**Crystals of space group P4/m with their calculated density of states near the Fermi level and lattice parameter a**

Below are 16 crystals of space group P4/m with their density of states near the Fermi level and lattice parameter a. The values come from PBEsol calculations run in VASP 6.6.1.

```
crystal	DOS within 0.2 eV of the Fermi level (states/eV per atom)	a (Å)
Co4PdPt5	1.426	7.091
HfTi5Si4	0.775	6.750
Al5Rh4Ir	0.267	6.654
Al5NiRh4	0.405	6.605
Ga3W2	0.480	6.465
Ga3Mo2	0.597	6.442
Fe5Co4Pd	0.950	6.373
Li2TaNbS6	0.197	6.329
Ti2Ga3	0.536	6.206
Sr2ZrNbO6	0.252	5.686
SrZrB4C4	0.098	5.350
SrScB4C4	0.126	5.342
SrHfB4C4	0.088	5.342
CaZrB4C4	0.104	5.311
CaHfB4C4	0.093	5.300
CaTiB4C4	0.134	5.283
```

The density of states near the Fermi level is highest for Co4PdPt5, at 1.426 states/eV per atom, and lowest for SrHfB4C4, at 0.088 states/eV per atom. In most pairs of crystals, the one with the larger lattice parameter a also has the higher density of states near the Fermi level. Al5Rh4Ir and Fe5Co4Pd go against this. Although Al5Rh4Ir has the larger lattice parameter a of the two (6.654 Å and 6.373 Å), its density of states near the Fermi level of 0.267 states/eV per atom is lower than the 0.950 states/eV per atom of Fe5Co4Pd. The tendency also fails for SrHfB4C4 and CaTiB4C4. With 5.342 Å against 5.283 Å, SrHfB4C4 has the larger lattice parameter a, but its density of states near the Fermi level is lower: 0.088 states/eV per atom compared with 0.134 states/eV per atom for CaTiB4C4.